Below are the minimum direct gaps of 12 crystals that contain tantalum. These were computed, not measured. We used r2SCAN+rVV10 as run in VASP. Before these calculations, the structures were relaxed with r2SCAN. No calculation was needed for the mean atomic mass. The formula fixed it.

```
crystal	minimum direct gap (eV)	mean atomic mass (u)
YTaO4 (P2/c)	4.95	56
YTaO4 (C2/c)	4.74	56
ScTaO4 (P2/c)	4.65	48
TaInO4 (P2/c)	4.43	60
TaNbAl2O8 (P2)	3.99	38
Ta2O5 (Pmmn)	3.40	63
Ba2TaBiO6 (R-3)	2.91	76
Lu2TaNbO8 (Immm)	2.80	63
Sc2TaNbO8 (Immm)	2.71	41
Sr2TaAlO6 (P4/mmm)	2.04	48
TaNbAl2O8 (Immm)	2.00	38
TaNbAg2O6 (C2)	1.90	59
```

- Of all the crystals, YTaO4 (P2/c) reached the largest minimum direct gap: 4.95 eV. TaNbAg2O6 had the smallest minimum direct gap: 1.90 eV.
- Mean atomic mass and minimum direct gap showed no clear relation in this table.
- Among the crystals that contain niobium, 5 in all, the minimum direct gap averaged 2.68 eV. The remaining crystals averaged 3.87 eV.